# Crystals that contain oxygen: mean nearest-neighbour distance and formation energy

Below are the mean nearest-neighbour distance and formation energy of 10 crystals that contain oxygen. Each value was computed with SevenNet-0 in SevenNet.

| crystal | mean nearest-neighbour distance (Å) | formation energy (eV/atom) |
|---|---|---|
| SiSb2O7 (P6_3/m) | 1.83 | -1.5317 |
| Zr2HfGeO8 (P-42m) | 1.97 | -2.9933 |
| BaHfAl2O6 (I-42m) | 2.04 | -2.9372 |
| NaSc2AgO4 (C2/m) | 2.19 | -2.5484 |
| ScBiO3 (R3m) | 2.07 | -2.3896 |
| BaSrZrPbO6 (Pmmm) | 2.29 | -2.4672 |
| Al2GeSnO6 (R3) | 1.96 | -2.0726 |
| Ca3GeO (Pm-3m) | 2.57 | -1.5963 |
| HfSi4Ge2SnO16 (C2) | 1.67 | -2.4086 |
| AlInO3 (R3m) | 1.96 | -2.2973 |

Sorted by formation energy, the crystals show no systematic order in mean nearest-neighbour distance.

Such calculations leave open whether all these crystals can be made. Several of them exist only on paper.